**Single layers that contain nitrogen compared by energy above the bulk and mean nearest-neighbour distance**

The table lists the energy above the bulk and mean nearest-neighbour distance of 9 single layers that contain nitrogen, calculated with PET-OMat-S+D3(BJ) in UPET.

\begin{tabular}{lrr}
\hline
crystal & energy above the bulk (J/m²) & mean nearest-neighbour distance (Å) \\
\hline
Ti2BrN2Cl & 0.345 & 2.228 \\
HfIN & 0.379 & 2.442 \\
ZrBrN & 0.310 & 2.392 \\
Hf2BrN2Cl & 0.306 & 2.345 \\
LaNbN2Cl2 & 0.312 & 2.334 \\
Ti4BrN4Cl3 & 0.270 & 2.163 \\
SiPbN2 & 0.441 & 1.895 \\
Zr2BrN2Cl & 0.303 & 2.364 \\
HfBrN & 0.317 & 2.330 \\
\hline
\end{tabular}

The smallest mean nearest-neighbour distance belongs to SiPbN2 (1.895 Å), the largest mean nearest-neighbour distance to HfIN (2.442 Å). The mean nearest-neighbour distance does not follow the energy above the bulk in any clear way here.